For 12 crystals of space group I4mm, the table gives the volume per atom and Debye temperature as calculated with SevenNet-0 in SevenNet 0.13.0.

| crystal | volume per atom (Å³) | elastic Debye temperature (K) |
|---|---|---|
| BaIn2AuGe | 27.04 | 115 |
| La4SnPb3O4 | 24.87 | 162 |
| Y4BrCl3O4 | 20.30 | 275 |
| Th4Se3SO4 | 19.04 | 278 |
| Th4SeS3O4 | 18.36 | 303 |
| Ta2V2Si4As3P | 15.15 | 315 |
| BaSrIrO4 | 15.12 | 298 |
| Ta2V2Si4AsP3 | 14.58 | 322 |
| YScInN3 | 13.25 | 533 |
| Ti4V4Mn4FeCo3 | 12.41 | 353 |
| AlGaInN3 | 11.28 | 504 |
| ZrTiMoN3 | 10.74 | 471 |

The Debye temperature ranges from 115 K for BaIn2AuGe to 533 K for YScInN3. On the whole, a higher Debye temperature goes with a smaller volume per atom.

YScInN3 and ZrTiMoN3 go against this tendency: YScInN3 has the higher Debye temperature of the two (533 K against 471 K), yet its volume per atom, 13.25 Å³, is larger than that of ZrTiMoN3, 10.74 Å³. Among the crystals, 3 contain nitrogen. Their Debye temperatures average 503 K, those of the others 269 K.